### Band gap and effective electron mass in crystals that contain cadmium

Calculations with PBEsol+D3 in SIESTA 5.4.2 gave the band gap and effective electron mass of 11 crystals that contain cadmium. The table shows the results. Before these calculations, the structures were relaxed with a different method, PBEsol. The mean atomic mass is set by the formula of each crystal. The calculations do not affect it.

```
crystal            mean atomic mass (u)  band gap (eV)  electron mass (mₑ)
MgCdHgSe3 (P3m1)                     96           0.38                0.05
Cd7HgSe8 (Cm)                       101           0.50                0.05
Cd7HgTe8 (Cm)                       126           0.60                0.05
In2CdSe4 (I-4)                       94           0.95                0.10
Cd7HgS8 (Cm)                         78           1.07                0.11
Ga2CdSe4 (I-4)                       81           1.49                0.13
Zn6Cd2SeS7 (P3m1)                    58           1.42                0.16
Al2CdSe4 (I-4)                       69           2.17                0.18
MgCdSn2O6 (R3)                       47           1.64                0.22
Mg2ZnCdO4 (Pm)                       36           1.18                0.24
CaCdF4 (C2/m)                        38           4.29                0.52
```

A mean effective electron mass of 0.07 mₑ holds for the 4 crystals that contain mercury. The other crystals have a mean effective electron mass of 0.22 mₑ. Crystals with a larger effective electron mass mostly have a lower mean atomic mass. An exception is Ga2CdSe4. Its effective electron mass of 0.13 mₑ is larger than the 0.11 mₑ of Cd7HgS8. Its mean atomic mass of 81 u is higher than the 78 u of Cd7HgS8.

With PBEsol+D3, band gaps usually come out smaller than in experiment.